Calculated values of the formation energy and volume per atom for 12 crystals that contain sulfur are collected in the table. The calculations used rSCAN in VASP. The mean atomic mass is not a result of the calculations. It follows directly from the formula.

```
crystal              formation energy (eV/atom)  mean atomic mass (u)  volume per atom (Å³)
Ag6AsPS6 (R3)                             -0.17                  67.5                21.390
NaLaTi2S6 (Amm2)                          -1.61                  45.0                21.673
Cd2SeS (P4/mmm)                           -0.65                  84.0                21.728
Ag6SbPS6 (R3)                             -0.19                  70.9                21.958
Cd3SeS2 (P3m1)                            -0.77                  80.1                26.494
Hg3SeS2 (P3m1)                            -0.22                 124.1                27.309
Zn2Hg2Te2SeS (P3m1)                       -0.43                 112.3                28.195
Sn2TeS (P4/mmm)                           -0.24                  99.3                28.720
In2TeS (Fmmm)                             -0.44                  97.3                30.206
Pb3Te2S (I4/mmm)                          -0.51                 151.5                32.136
Ca2Pb2BiSbS (I4mm)                        -0.76                 122.5                32.375
BaCa2PbBiSbS (I4mm)                       -1.18                 112.5                34.443
```

- For the volume per atom, the extremes are BaCa2PbBiSbS at 34.443 Å³ and Ag6AsPS6 at 21.390 Å³.
- On the whole, the volume per atom is larger where the mean atomic mass is higher.
- Hg3SeS2 goes against this tendency. Its mean atomic mass is higher than that of In2TeS (124.1 u against 97.3 u), yet its volume per atom, 27.309 Å³, is smaller than the 30.206 Å³ of In2TeS.
- Likewise, Pb3Te2S does not fit the pattern when set beside BaCa2PbBiSbS. Its mean atomic mass is higher (151.5 u against 112.5 u), yet the volume per atom of Pb3Te2S is smaller than that of BaCa2PbBiSbS, 32.136 Å³ against 34.443 Å³.
- With almost equal mean atomic mass, 112.3 u for Zn2Hg2Te2SeS and 112.5 u for BaCa2PbBiSbS, the two crystals still differ clearly in volume per atom, 28.195 Å³ against 34.443 Å³.
- The 3 crystals that contain lead have a mean volume per atom of 32.985 Å³. For the others, the mean is 25.297 Å³.